The table holds calculated band gap and effective hole mass for 10 crystals that contain germanium. All runs used PBEsol in VASP.

| crystal | structure | band gap (eV) | hole mass (mₑ) |
|---|---|---|---|
| Ge4SnTe5 | Cm | 0.29 | 0.076 |
| Ge3Sn2TeSe2S2 | Cm | 0.32 | 0.128 |
| Si5Ge6Sn | C2 | 0.41 | 0.120 |
| SiGeSn2N4 | Cm | 0.63 | 0.616 |
| ZnBeGe2As2P2 | C2 | 0.71 | 0.183 |
| Ge2SnN4 | Imma | 0.74 | 0.702 |
| MgGeP2 | Pna2_1 | 1.32 | 0.341 |
| MgZn3Ge2O8 | R-3m | 1.63 | 1.211 |
| SiGeSn2O8 | Imm2 | 1.64 | 1.361 |
| MgHfCdGeO6 | R3 | 2.99 | 2.052 |

On the whole, the effective hole mass follows the band gap: a larger band gap mostly comes with a larger effective hole mass. Si5Ge6Sn and Ge3Sn2TeSe2S2 do not fit the tendency. With 0.41 eV against 0.32 eV, Si5Ge6Sn has the larger band gap, while its effective hole mass of 0.120 mₑ is smaller than the 0.128 mₑ of Ge3Sn2TeSe2S2. The 3 crystals that contain oxygen have a mean effective hole mass of 1.541 mₑ. The others average 0.309 mₑ. I find the largest effective hole mass for MgHfCdGeO6 (2.052 mₑ) and the smallest for Ge4SnTe5 (0.076 mₑ).